## Calculated Young's modulus, elastic constant C12 and linear thermal expansion coefficient at 300 K of crystals that contain silicon

Using UPET 0.3.1 at the PET-OMAD-S level, we have calculated the Young's modulus, elastic constant C12 and linear thermal expansion coefficient at 300 K of 13 crystals that contain silicon. The results are collected in the table below.

| crystal | Young's modulus (GPa) | C12 (GPa) | linear thermal expansion at 300 K (×10⁻⁶/K) |
|---|---|---|---|
| Si7Ge (R3m) | 124 | 53 | 2.57 |
| SiGe (P-3m1) | 116 | 49 | 3.46 |
| ZnSiAs2 (I-42d) | 109 | 51 | 5.41 |
| VCoSi (half-Heusler) | 261 | 128 | 6.06 |
| HfPdSi (half-Heusler) | 146 | 143 | 7.74 |
| CrSi2 (P6_222) | 345 | 70 | 7.84 |
| SrSi2 (P4_332) | 79 | 45 | 9.17 |
| Co3PtSi4 (R3) | 221 | 167 | 9.99 |
| CaSi2 (P4_332) | 37 | 61 | 10.67 |
| BaSi2 (P4_332) | 82 | 33 | 12.09 |
| SiGeO4 (I-4) | 61 | -17 | 12.52 |
| SiPb2 (fluorite) | 16 | 34 | 21.61 |
| SiS2 (P3_221) | 49 | 25 | 22.30 |

In broad terms, the linear thermal expansion coefficient at 300 K tends to be smaller where the Young's modulus is higher. Comparing CrSi2 with Si7Ge illustrates a departure from the trend. With a Young's modulus of 345 GPa against 124 GPa, CrSi2 might be expected to follow the pattern, yet its linear thermal expansion coefficient at 300 K of 7.84 ×10⁻⁶/K is larger than the 2.57 ×10⁻⁶/K found for Si7Ge. SiS2 shows the largest linear thermal expansion coefficient at 300 K of the set (22.30 ×10⁻⁶/K). At the other end lies Si7Ge, with 2.57 ×10⁻⁶/K. For CaSi2 10.67 ×10⁻⁶/K, SrSi2 9.17 ×10⁻⁶/K, BaSi2 12.09 ×10⁻⁶/K, where one element moves down its group while the rest of the composition is unchanged, the linear thermal expansion coefficient at 300 K rises at some steps and falls at others.